# Calculated formation energy, density and mean nearest-neighbour distance of crystals that contain boron

Calculations with SevenNet-0 in SevenNet gave the formation energy, density and mean nearest-neighbour distance listed here for 8 crystals that contain boron. The mean atomic mass is not a calculated result but follows from the formula.

| crystal | structure | formation energy (eV/atom) | mean atomic mass (u) | density (g/cm³) | mean nearest-neighbour distance (Å) |
|---|---|---|---|---|---|
| ZrHfCu6B | P4mm | -0.07 | 73.5 | 9.074 | 2.371 |
| La2BC3 | Amm2 | -0.16 | 54.1 | 5.134 | 1.770 |
| TlCu2BSe4 | I-4 | -0.17 | 82.3 | 6.293 | 2.271 |
| Ga2InBN4 | Cm | -0.24 | 40.1 | 5.993 | 1.804 |
| Al2GaBN4 | P3m1 | -0.92 | 23.8 | 4.041 | 1.782 |
| AlBN2 | R3m | -1.02 | 16.5 | 3.324 | 1.641 |
| Al5Ga2BN8 | P3m1 | -1.07 | 24.8 | 3.987 | 1.846 |
| Ba2MgB6O12 | R-3 | -2.71 | 26.5 | 3.655 | 1.531 |

Across the table, the density tends to be higher in crystals whose mean nearest-neighbour distance is larger. The tendency does not hold for Al5Ga2BN8 and La2BC3. Although the mean nearest-neighbour distance of Al5Ga2BN8, 1.846 Å, is larger than that of La2BC3, 1.770 Å, its density of 3.987 g/cm³ is lower than the 5.134 g/cm³ of La2BC3. At 2.371 Å, the mean nearest-neighbour distance of ZrHfCu6B is the largest in the table. The smallest is that of Ba2MgB6O12, at 1.531 Å.